Results: elastic constant C44 and Poisson's ratio of crystals of space group Pm-3m

The table below lists the elastic constant C44 and Poisson's ratio of 14 crystals of space group Pm-3m, all calculated with LDA in SIESTA 5.4.2.

| crystal | C44 (GPa) | Poisson's ratio |
|---|---|---|
| Hf3TaC4 | 194.74 | 0.204 |
| HfTi3N4 | 155.77 | 0.232 |
| ScIn3N4 | 136.86 | 0.249 |
| Mg3ZnO4 | 134.00 | 0.209 |
| ZrHf3N4 | 130.45 | 0.252 |
| Mg3NiO4 | 128.85 | 0.219 |
| Mg3CuO4 | 126.07 | 0.222 |
| Zr3HfN4 | 125.42 | 0.254 |
| YIn3N4 | 120.54 | 0.243 |
| Sc3AlN | 92.11 | 0.190 |
| Hf3AlC | 65.31 | 0.286 |
| As | 23.99 | 0.298 |
| Ge | 11.16 | 0.353 |
| Bi | 5.80 | 0.345 |

Of all the entries, Hf3TaC4 comes out with the highest elastic constant C44 (194.74 GPa) and Bi with the lowest elastic constant C44 (5.80 GPa). There is a general tendency here: where the elastic constant C44 is higher, the Poisson's ratio is usually lower. Comparing ScIn3N4 and Sc3AlN shows an exception. The elastic constant C44 is higher for ScIn3N4 (136.86 GPa) than for Sc3AlN (92.11 GPa). The Poisson's ratio, however, is higher for ScIn3N4 (0.249) than for Sc3AlN (0.190).